I calculated the band gaps of 18 crystals of space group F-43m with HSE06 in VASP. The results are in the table. The crystal structures had been relaxed with PBE before these calculations. The mean atomic mass in the table is not a calculated result. It follows from the formula.

```
crystal     mean atomic mass (u)  band gap (eV)
RbBH4                         17          7.389
TiSiO4                        23          5.777
LiTiPbH6                      30          0.000
Be4TeS7                       32          0.000
Al5AgS8                       36          2.272
MgCdCo4O8                     36          3.659
V4GeS8                        41          0.000
SrBIF4                        43          5.661
CaMgRh4O8                     43          3.085
Ni4GeS8                       43          0.000
TlClO4                        51          6.289
Be4TeSe7                      60          0.000
PbBIF4                        60          3.421
Zn2SeS                        60          2.558
CsRbSnCl6                     61          3.949
AlGa6InSb8                    96          0.566
TaTeS                        114          0.000
CsRbSnI6                     122          0.965
```

Be4TeSe7 and CsRbSnCl6 show that a similar mean atomic mass need not mean a similar band gap: 60 u and 61 u, but 0.000 eV and 3.949 eV. Across these crystals, the mean atomic mass says little about the band gap. Averaged over the 3 crystals that contain boron, the band gap is 5.490 eV, against 1.941 eV for the rest.

These results say nothing about whether every crystal here can be made, and some exist only on paper.